### A table of formation energy, minimum direct gap and volume per atom for crystals that contain lutetium

For 9 crystals that contain lutetium, the formation energy, minimum direct gap and volume per atom were calculated with r2SCAN, using the unnamed plane-wave code. The results are gathered in the table below. We should keep in mind that the mean atomic mass is taken from the formula. It is not a calculated result.

```
crystal,mean atomic mass (u),formation energy (eV/atom),minimum direct gap (eV),volume per atom (Å³)
LaLuSc2O6 (I-42m),49.98,-3.686,3.9,12.61
La3LuO6 (Cm),68.77,-3.678,4.3,15.57
KLuTi2O6 (Amm2),40.58,-3.239,3.2,11.75
LuScV2O8 (I-4m2),37.48,-3.192,3.1,12.24
LuAl2GaO6 (R3),39.47,-3.049,5.2,9.90
LuSiO (R-3m),73.02,-2.335,1.3,16.21
LuAgSeS (I4_1md),98.47,-1.417,2.3,22.32
LuCuSeS (I4_1md),87.39,-1.327,1.9,20.40
LuCN (C2/m),67.00,-0.740,1.6,13.10
```

There is a tendency in the table for the volume per atom to be larger where the mean atomic mass is higher. KLuTi2O6 and LuScV2O8 are one example that goes against this tendency. KLuTi2O6 has the higher mean atomic mass (40.58 u against 37.48 u), but its volume per atom is smaller: 11.75 Å³ against 12.24 Å³.